# Crystals that contain germanium compared by effective electron mass, static permittivity, effective hole mass and electronic permittivity

For 11 crystals that contain germanium, the table gives the effective electron mass, static permittivity, effective hole mass and electronic permittivity as calculated with PBE in VASP.

```
crystal          electron mass (mₑ)  static relative permittivity  hole mass (mₑ)  electronic relative permittivity
ZnGeN2 (P2_1/c)                0.17                          10.6             0.6                              5.96
Ge2N2O (Cmc2_1)                0.31                           7.8             1.5                              4.15
SiGeO4 (I4_1md)                0.32                          14.4             1.3                              3.92
GeSiC2 (P3m1)                  0.33                          10.8             0.5                              7.57
SiGeO4 (P2_1/c)                0.33                          13.9             1.3                              3.93
NaSiGeN3 (Cm)                  0.37                           9.4             1.6                              4.60
Si5GeC6 (P31m)                 0.37                          10.7             0.7                              7.27
GeC7 (P-43m)                   0.43                           7.2             0.4                              6.68
GeO2 (P4_12_12)                0.47                           5.7             2.9                              2.90
Zr3GeO8 (Cmmm)                 0.69                          49.9             2.1                              5.06
TiGe3O8 (C2/m)                 1.17                          28.8             1.5                              5.29
```

Of all entries, GeSiC2 shows the highest electronic permittivity (7.57), while GeO2 shows the lowest electronic permittivity (2.90). Crystals with a higher electronic permittivity mostly have a smaller effective hole mass. The tendency fails for Zr3GeO8 against SiGeO4 (I4_1md): the electronic permittivity of Zr3GeO8 is higher (5.06 versus 3.92), and still its effective hole mass is larger (2.1 mₑ versus 1.3 mₑ). Splitting the table, we find a mean electronic permittivity of 7.17 among the 3 crystals that contain carbon and 4.48 among the remaining ones.